The table below lists the volume per atom and density of 8 crystals of space group P4/nmm, calculated with r2SCAN in the unnamed plane-wave code. The mean atomic mass follows from the formula, so it is not a calculated result.

```
crystal  volume per atom (Å³)  mean atomic mass (u)  density (g/cm³)
CsLiBr2                  33.4                    75             3.72
KScSe2                   26.6                    60             3.78
BaMgPF                   22.2                    53             3.96
SrCuS2                   21.1                    54             4.23
BaZnSbF                  24.2                    86             5.90
InSe2                    23.7                    91             6.36
Cd2P                     21.9                    85             6.48
BiClO                    19.1                    87             7.53
```

At 7.53 g/cm³, the density of BiClO is the highest listed here. The lowest value, 3.72 g/cm³, is that of CsLiBr2. Where the volume per atom is larger, the density is mostly lower. BaZnSbF goes against this trend. Its volume per atom is larger than that of BaMgPF, 24.2 Å³ against 22.2 Å³. Yet its density is higher, 5.90 g/cm³ against 3.96 g/cm³. The higher density of BaZnSbF compared with BaMgPF comes from its mean atomic mass, 86 u against 53 u. This outweighs the larger volume per atom of BaZnSbF, since density is simply mean atomic mass over volume per atom.